Each row is one of 7 crystals of space group P6_3/mcm that contain carbon. The columns give the band gap, formation energy and lattice parameter a. These were calculated in VASP with r2SCAN.

| crystal | band gap (eV) | formation energy (eV/atom) | a (Å) |
|---|---|---|---|
| Li2Se3C | 0.000 | -0.4047 | 6.1510 |
| Cs2CO3 | 3.800 | -1.8056 | 6.1101 |
| Rb2CO3 | 4.504 | -1.8442 | 5.7551 |
| Tl2CO3 | 0.890 | -1.1785 | 5.7007 |
| Nb5C6 | 0.000 | -0.2367 | 5.4988 |
| In2CO3 | 0.000 | -1.0525 | 5.3760 |
| Li2CO3 | 4.396 | -2.0267 | 4.5847 |

Crystals with a higher formation energy mostly have a smaller band gap. Compare Rb2CO3 and Li2CO3. Rb2CO3 has a higher formation energy, -1.8442 eV/atom against -2.0267 eV/atom. Yet its band gap is larger, 4.504 eV against 4.396 eV.